A table of density, mean nearest-neighbour distance and band gap for crystals of space group I-4

The table lists the density, mean nearest-neighbour distance and band gap of 9 crystals of space group I-4, calculated with PBE in VASP 6.6.1.

| crystal | density (g/cm³) | mean nearest-neighbour distance (Å) | band gap (eV) |
|---|---|---|---|
| Zr2HfNbO8 | 7.1 | 2.03 | 0.000 |
| LaScTaNbO8 | 6.3 | 1.97 | 3.588 |
| CaLa4HgSe8 | 6.3 | 2.96 | 0.444 |
| BaNiSnTe4 | 6.1 | 2.76 | 0.000 |
| ZrTiSi2O8 | 4.7 | 1.74 | 2.420 |
| AlCuSi2N4 | 4.2 | 1.82 | 2.102 |
| Al5Sb4As | 4.0 | 2.60 | 1.281 |
| ZnIn2S4 | 4.0 | 2.41 | 1.566 |
| Al4GaP5 | 2.6 | 2.38 | 1.645 |

As a tendency, the mean nearest-neighbour distance decreases as the band gap increases, so crystals with a larger band gap mostly show a smaller mean nearest-neighbour distance. Al5Sb4As goes against this tendency: its band gap is larger than that of Zr2HfNbO8 (1.281 eV against 0.000 eV), yet its mean nearest-neighbour distance is larger (2.60 Å against 2.03 Å).

The results say nothing about whether each crystal can be made. Some of them have been described only on paper.